The table below lists the volume per atom and Drude plasma energy of 9 crystals of the CsCl type. All values were calculated with SCAN in VASP 6.6.1.

```
crystal	volume per atom (Å³)	Drude plasma energy (eV)
TaNb	17.7	9.22
ReW	15.1	9.05
TaW	16.4	8.43
TaMo	16.4	8.28
AuIr	15.3	7.86
WMo	15.6	7.52
VCr	12.0	7.50
AlNi	11.6	7.40
AlIr	13.0	4.22
```

Of all entries, TaNb has the largest volume per atom (17.7 Å³) and AlNi has the smallest volume per atom (11.6 Å³). Looking down the table, you will see that a larger volume per atom mostly comes with a higher Drude plasma energy, although not in every case. Compare ReW with TaMo. The Drude plasma energy is 9.05 eV for ReW and 8.28 eV for TaMo, so ReW has the higher Drude plasma energy. Even so, its volume per atom is smaller: 15.1 Å³ against 16.4 Å³. Among these crystals, 3 contain tantalum. Their mean volume per atom is 16.8 Å³, while the rest have a mean volume per atom of 13.8 Å³. WMo and AlNi have nearly the same Drude plasma energy (7.52 eV and 7.40 eV), but their volumes per atom differ clearly: 15.6 Å³ against 11.6 Å³.